For this report, the effective electron mass and minimum direct gap of 9 crystals that contain phosphorus were calculated with vdW-DF-C09 using SIESTA 5.4.2, and the results are collected in the following table. The column for mean atomic mass follows from the formula alone and is therefore not a calculated result.

| crystal | electron mass (mₑ) | mean atomic mass (u) | minimum direct gap (eV) |
|---|---|---|---|
| Al3As2P (P3m1) | 0.323 | 43.6 | 2.19 |
| Al7As3P4 (R3m) | 0.335 | 38.4 | 2.05 |
| Mg3P2 (P-3m1) | 0.332 | 27.0 | 1.75 |
| Al3B3P2N4 (Cm) | 0.767 | 19.3 | 1.60 |
| AlPSe4 (I-4) | 0.520 | 62.3 | 1.48 |
| GaB3PN3 (Cm) | 0.606 | 21.9 | 1.24 |
| ScNbP2I2 (Pm) | 1.329 | 75.6 | 0.75 |
| InP (zinc blende) | 0.040 | 72.9 | 0.51 |
| Al3AsPN (Imm2) | 0.153 | 33.5 | 0.47 |

In this table, the effective electron mass and the mean atomic mass do not seem to be related in any clear way. The effective electron mass ranges from 0.040 mₑ for InP, which has the smallest effective electron mass, up to 1.329 mₑ for ScNbP2I2, which has the largest effective electron mass.